For 7 crystals that contain tungsten, the volume per atom, density of states near the Fermi level and formation energy were calculated at the PBE level using GPAW 26.7.0. The results are collected in the following table. Note on the columns: the mean atomic mass is obtained from the formula, not from the calculations.

```
crystal	structure	volume per atom (Å³)	mean atomic mass (u)	DOS within 0.2 eV of the Fermi level (states/eV per atom)	formation energy (eV/atom)
Al3W	I4/mmm	15.267	66	0.678	-0.10
W4BS	I-4m2	14.349	130	0.629	0.40
Ti2WMoSi4	Pm	14.616	61	0.553	-0.45
W2Mo	Cmmm	15.999	155	0.526	0.00
Al3WN2	Imm2	11.599	49	0.457	-0.14
TaWTe8	P422	30.092	139	0.374	-0.10
NbW2Si5Ge	Cm	14.329	75	0.266	-0.32
```

Of all entries, TaWTe8 has the largest volume per atom (30.092 Å³) and Al3WN2 the smallest (11.599 Å³). As a rule, though not without exception, a crystal with a larger volume per atom also has a higher mean atomic mass. The trend does not hold for every pair. Al3W has the larger volume per atom (15.267 Å³ against 14.349 Å³), yet its mean atomic mass is lower than that of W4BS (66 u against 130 u). A further exception is Ti2WMoSi4. Its volume per atom is larger than that of NbW2Si5Ge (14.616 Å³ against 14.329 Å³), yet its mean atomic mass is lower (61 u against 75 u). The volume per atom hardly separates W4BS (14.349 Å³) from NbW2Si5Ge (14.329 Å³). The mean atomic mass does: 130 u against 75 u.